**The Poisson's ratio and lattice parameter b of crystals of space group P1 that contain phosphorus**

For a first look at crystals of space group P1 that contain phosphorus, the table shows the Poisson's ratio and lattice parameter b of 12 of them, as calculated with GFN1-xTB in tblite.

\begin{tabular}{lrr}
\hline
crystal & Poisson's ratio & b (Å) \\
\hline
AlGa3In2AsP5 & 0.2972 & 5.7203 \\
AlGa3In2As3P3 & 0.3070 & 5.7334 \\
Al2GaAs2P & 0.2978 & 6.8672 \\
Al3Ga3As4P2 & 0.2851 & 6.9011 \\
Al2Ga4As3P3 & 0.2744 & 6.9244 \\
Al2Ga4As5P & 0.2783 & 6.9338 \\
AlGa2As2P & 0.2620 & 6.9430 \\
AlGa4InAs3P3 & 0.2939 & 6.9721 \\
AlGa5As4P2 & 0.2744 & 6.9776 \\
Al6GaBP8 & 0.2769 & 7.7258 \\
Al6Ga4In2As3P9 & 0.3060 & 7.9787 \\
Ga6In2SbAsP6 & 0.3016 & 8.1620 \\
\hline
\end{tabular}

In this table, the Poisson's ratio and the lattice parameter b are not related in any clear way. The Poisson's ratio is almost equal for AlGa3In2AsP5 (0.2972) and Al2GaAs2P (0.2978). Their lattice parameter b, however, differs clearly, with 5.7203 Å for AlGa3In2AsP5 and 6.8672 Å for Al2GaAs2P. On average, the Poisson's ratio is 0.3011 for the 5 crystals that contain indium and 0.2784 for the remaining ones. The Poisson's ratio runs from 0.2620 for AlGa2As2P up to 0.3070 for AlGa3In2As3P3.